### Results for point defects in crystals that contain calcium: density of states near the Fermi level and defect formation energy

The values in the table come from PBEsol calculations in CP2K 2026.2 and give the density of states near the Fermi level and defect formation energy of 6 point defects in crystals that contain calcium.

| crystal | crystal structure | defect | DOS within 0.4 eV of the Fermi level (states/eV per atom) | defect formation energy (eV) |
|---|---|---|---|---|
| CaYPS | Pmmm | Y vacancy, −1.6% biaxial strain in the (100) plane, cell of 31 atoms | 0.22 | 7.33 |
| CaHfAg2Sb4 | P4mm | Ca interstitial, cell of 33 atoms | 0.31 | 1.69 |
| CaNi2P2 | I4/mmm | Ca vacancy, cell of 24 atoms | 0.54 | 3.41 |
| Ca2Ge2Sn | P4/mbm | Sn-on-Ca antisite, cell of 30 atoms | 0.43 | 2.00 |
| CaAl2 | cubic Laves | O interstitial, cell of 25 atoms | 0.47 | -3.75 |
| Ca2Pd3Ge | R-3m | Ca-on-Ge antisite, cell of 24 atoms | 0.44 | 2.42 |

We find no clear connection between the defect formation energy and the density of states near the Fermi level of these crystals. The Y vacancy in CaYPS has the highest defect formation energy in the table, 7.33 eV, and the O interstitial in CaAl2 has the lowest, -3.75 eV.